Point defects in crystals that contain indium: maximum shift of a host atom and density of states near the Fermi level

Table contents: maximum shift of a host atom and density of states near the Fermi level of 7 point defects in crystals that contain indium, from r2SCAN+D3(BJ) calculations performed with the unnamed code.

| crystal | crystal structure | defect | max. shift of a host atom (Å) | DOS within 0.4 eV of the Fermi level (states/eV per atom) |
|---|---|---|---|---|
| YIn3 | Cu3Au type | Y vacancy, cell of 31 atoms | 0.11 | 0.43 |
| GaInP2 | R-3m | Ga-on-P antisite, cell of 28 atoms | 0.41 | 0.27 |
| La4InTe3 | I4/mmm | Te vacancy (site 1 of 2), cell of 31 atoms | 0.05 | 0.53 |
| ZrTiInN | P-6m2 | In-on-Ti antisite, cell of 32 atoms | 0.12 | 0.44 |
| InSb3Te6 | R3m | Te vacancy (site 5 of 6), cell of 29 atoms | 0.36 | 0.23 |
| In4CuAg | I422 | Cu-on-In antisite, cell of 24 atoms | 0.10 | 0.38 |
| LiIn2Ru | Heusler | Li vacancy, cell of 31 atoms | 0.11 | 0.44 |

A larger maximum shift of a host atom is mostly accompanied by a lower density of states near the Fermi level. For the In-on-Ti antisite in ZrTiInN and the Cu-on-In antisite in In4CuAg the trend does not hold: the In-on-Ti antisite in ZrTiInN has the larger maximum shift of a host atom (0.12 Å, 0.10 Å for the Cu-on-In antisite in In4CuAg), and its density of states near the Fermi level of 0.44 states/eV per atom is higher than the 0.38 states/eV per atom of the Cu-on-In antisite in In4CuAg. The Ga-on-P antisite in GaInP2 has the largest maximum shift of a host atom in the table (0.41 Å), and the Te vacancy in La4InTe3 has the smallest maximum shift of a host atom (0.05 Å).